Maximum gap near the Fermi level and maximum atomic spin moment, point defects in crystals that contain lanthanum

This table gives 6 point defects in crystals that contain lanthanum with their maximum gap near the Fermi level and maximum atomic spin moment, calculated in SIESTA 5.4.2 with WC. Structures were relaxed beforehand with PBEsol.

| crystal | crystal structure | defect | max. gap near the Fermi level (eV) | max. spin moment of an atom (μB) |
|---|---|---|---|---|
| LaFeBi2O6 | R3 | O vacancy (4-fold site), cell of 29 atoms | 0.53 | 3.797 |
| La2O3 | P-3m1 | V-doped, cell of 45 atoms | 2.69 | 1.739 |
| SrLaGaO4 | Imm2 | Ga-on-Sr antisite, −1.5% biaxial strain in the (100) plane, cell of 35 atoms | 1.88 | 0.507 |
| LaTaO4 | P2_1/c | Ta vacancy, cell of 23 atoms | 2.39 | 0.368 |
| LaYNb2O8 | C2 | La-on-Nb antisite (site 1 of 2), cell of 24 atoms | 3.44 | 0.366 |
| Ba2LaTaO6 | R-3 | Sn-doped, cell of 40 atoms | 3.64 | 0.096 |

Maximum gap near the Fermi level tends to be smaller where maximum atomic spin moment is larger. V-doped La2O3 and the Ga-on-Sr antisite in SrLaGaO4 go against this: V-doped La2O3 has the larger maximum atomic spin moment (1.739 μB against 0.507 μB) but the larger maximum gap near the Fermi level (2.69 eV against 1.88 eV).